## Band gap and volume per atom in crystals that contain rubidium

For 12 crystals that contain rubidium, the band gap and volume per atom given below were calculated with PBE using VASP. The mean atomic mass follows directly from the composition and is not a result of the calculations.

```
crystal    structure  mean atomic mass (u)  band gap (eV)  volume per atom (Å³)
CsRbI8            Pc                   123          1.761                 51.99
Rb6BiAs       P4/mmm                   100          0.000                 43.98
Cs3RbCl4      I4/mmm                    78          4.919                 36.00
Rb6AsP         P-6m2                    77          0.000                 43.59
Rb6PbO5         I4mm                    67          1.148                 22.44
RbHf2AlS6     P4/mmm                    66          0.265                 25.78
RbInCuN2       P-4m2                    58          0.000                 20.50
Rb3As5O9        P31m                    46          3.055                 22.41
RbKNiO2         Cmcm                    43          0.979                 22.27
RbVF3       P6_3/mmc                    39          0.348                 18.13
Rb2TiF6        P-3m1                    37          4.838                 17.26
RbLiTi4O8      F-43m                    29          0.000                 12.48
```

- Volume per atom and mean atomic mass tend to rise together, a larger volume per atom mostly going with a higher mean atomic mass.
- Although the volume per atom of Rb6AsP is larger than that of Cs3RbCl4 (43.59 Å³ against 36.00 Å³), its mean atomic mass is lower (77 u against 78 u).
- The mean volume per atom is 19.90 Å³ for the 4 crystals that contain oxygen and 32.15 Å³ for the remainder.
- Among these crystals the volume per atom is largest for CsRbI8 (51.99 Å³) and smallest for RbLiTi4O8 (12.48 Å³).

Such calculations leave open whether every one of these crystals can be made, and some are known only on paper.